The table lists the volumes per atom of 15 crystals of two elements, calculated with LDA in ABINIT. Mean atomic mass is derived from the formula, not from the calculations.

| crystal | volume per atom (Å³) | mean atomic mass (u) |
|---|---|---|
| HgTe (P3_121) | 28.67 | 164.1 |
| ZnAu (CsCl type) | 14.80 | 131.2 |
| NbRh (Pmma) | 15.08 | 97.9 |
| HfC (NiAs type) | 11.93 | 95.3 |
| Al2Pt (antifluorite) | 16.70 | 83.0 |
| WS2 (P6_3/mmc) | 17.19 | 82.7 |
| WSi2 (P6_222) | 13.09 | 80.0 |
| YbSi2 (P6/mmm) | 17.61 | 76.4 |
| HfS3 (P2_1/m) | 19.24 | 68.7 |
| Mo2C (P-3m1) | 12.11 | 68.0 |
| TbO2 (fluorite) | 12.16 | 63.6 |
| EuF2 (fluorite) | 15.35 | 63.3 |
| GaP (zinc blende) | 19.56 | 50.3 |
| NiSi2 (fluorite) | 12.73 | 38.3 |
| KCl (CsCl type) | 24.03 | 37.3 |

The mean atomic mass does not follow the volume per atom in any clear way here.